The table below lists the density of states near the Fermi level and Fermi velocity of 11 crystals that contain copper, as I calculated them with r2SCAN in VASP. For the structures I relied on a prior relaxation with rev-vdW-DF2.

| crystal | DOS within 0.2 eV of the Fermi level (states/eV per atom) | mean Fermi velocity (×10⁵ m/s) |
|---|---|---|
| CuO (wurtzite) | 1.126 | 2.30 |
| CuBr2 (C2/m) | 0.690 | 3.40 |
| CuI2 (C2/m) | 0.550 | 4.71 |
| CuBiS2 (P3m1) | 0.521 | 3.48 |
| CuO (P4/nmm) | 0.467 | 5.04 |
| CuAgSn2 (P4mm) | 0.409 | 9.49 |
| In2CuAg (P4mm) | 0.372 | 10.21 |
| CuSnO2 (Pm) | 0.261 | 3.99 |
| AlCuTe2 (Amm2) | 0.224 | 8.96 |
| AlCuSe2 (Amm2) | 0.181 | 8.59 |
| MgCuO2 (P4mm) | 0.175 | 6.54 |

The density of states near the Fermi level of CuO (wurtzite), 1.126 states/eV per atom, is the highest in the table, and that of MgCuO2, 0.175 states/eV per atom, is the lowest. In most pairs of crystals, the one with the higher density of states near the Fermi level has the lower Fermi velocity.

One deviation concerns In2CuAg and MgCuO2: with 0.372 states/eV per atom against 0.175 states/eV per atom, In2CuAg has the higher density of states near the Fermi level, yet its Fermi velocity, 10.21 ×10⁵ m/s, is higher than the 6.54 ×10⁵ m/s of MgCuO2. Compared with CuSnO2, CuO (P4/nmm) is also out of line. Its density of states near the Fermi level is higher (0.467 states/eV per atom against 0.261 states/eV per atom), whereas its Fermi velocity is higher (5.04 ×10⁵ m/s against 3.99 ×10⁵ m/s).